What you see in the table are the densities of states near the Fermi level of 8 crystals of space group I4/mcm, calculated with r2SCAN+rVV10 using VASP. The crystal structures were relaxed beforehand with r2SCAN, and these calculations start from those structures. Keep in mind that the mean atomic mass comes from the formula, not from the calculations.

| crystal | mean atomic mass (u) | DOS within 0.2 eV of the Fermi level (states/eV per atom) |
|---|---|---|
| SrRuO3 | 47.34 | 0.249 |
| Ti2Ni | 51.48 | 1.337 |
| Zr2Fe | 79.43 | 0.872 |
| Zr2Ni | 80.38 | 0.942 |
| Ti2Ir | 95.98 | 1.082 |
| Zr2Ir | 124.89 | 0.976 |
| Hf2Ni | 138.56 | 0.831 |
| RhPb2 | 172.44 | 0.523 |

In this table there is no clear connection between the mean atomic mass and the density of states near the Fermi level.